Band gaps across crystals that contain tin

Take 13 crystals that contain tin. Their band gaps were worked out with WC in Quantum ESPRESSO 7.5, and that is what the table shows. The starting point is a set of structures relaxed with PBEsol, a different method from the one behind these results. The mean atomic mass is just the formula worked out, not something the calculations produce.

| crystal | structure | band gap (eV) | mean atomic mass (u) |
|---|---|---|---|
| Hf5CuSn3 | P6_3/mcm | 0.000 | 146 |
| ZrHfPd2Sn2 | P-4m2 | 0.445 | 120 |
| CdSn2TeSe2 | Imm2 | 0.000 | 106 |
| In5Cu3Sn3Sb | Amm2 | 0.000 | 104 |
| Cs2GeSnBr6 | P4/mmm | 0.000 | 94 |
| SiSn | Cm | 0.000 | 73 |
| SiSn | rock salt | 0.000 | 73 |
| SnO2 | P2_1 | 2.098 | 50 |
| SnO2 | I4_1/amd | 1.441 | 50 |
| SnSiO4 | C2 | 3.006 | 35 |
| SiGe2SnO8 | Imm2 | 1.704 | 35 |
| Ti4Zn3SnO12 | Im-3 | 1.339 | 35 |
| Al2GeSnO6 | R3 | 1.370 | 34 |

On the whole, the larger the band gap, the lower the mean atomic mass, as a rule rather than without fail. The tendency does not hold for every pair. ZrHfPd2Sn2 has the larger band gap (0.445 eV against 0.000 eV for SiSn (Cm)), yet its mean atomic mass of 120 u is higher than that of SiSn (Cm), at 73 u.